Calculated substitution energy and gap between filled and empty levels for phosphorus-doped crystals

The table below gives the substitution energy and gap between filled and empty levels of 8 phosphorus-doped crystals, calculated with PBE in the unnamed plane-wave code.

```
crystal      crystal structure                                                               defect  substitution energy (eV)  gap between filled and empty levels (eV)
GaInN2                      Cm                                            P-doped, cell of 36 atoms                     1.101                                      0.08
ZnS                        R3m                                            P-doped, cell of 30 atoms                     2.312                                      0.00
KBiTe2                    R-3m  P-doped, −0.8% biaxial strain in the (0001) plane, cell of 28 atoms                     1.889                                      0.00
MgZnCd2S2O2               Amm2                                            P-doped, cell of 32 atoms                     2.477                                      0.00
Al2O3                     R-3c                                            P-doped, cell of 40 atoms                     9.815                                      0.83
Sn4TeSe2S5                  Cm                                            P-doped, cell of 24 atoms                     1.617                                      0.00
ScAlGa4N6                   Cm                                            P-doped, cell of 36 atoms                     3.268                                      1.66
SrAg4PbO4                   C2                                            P-doped, cell of 30 atoms                     2.528                                      0.23
```

In most cases, a crystal whose substitution energy is higher also has a larger gap between filled and empty levels. Compare P-doped ZnS with P-doped GaInN2: the substitution energy is 2.312 eV for P-doped ZnS and 1.101 eV for P-doped GaInN2, so P-doped ZnS has the higher substitution energy. Its gap between filled and empty levels, however, is smaller, 0.00 eV against 0.08 eV. Of the crystals listed, 3 contain sulfur. Their mean gap between filled and empty levels is 0.00 eV, compared with 0.56 eV for the others. Each defect is neutral, and its energy is computed for atoms exchanged with the pure elements.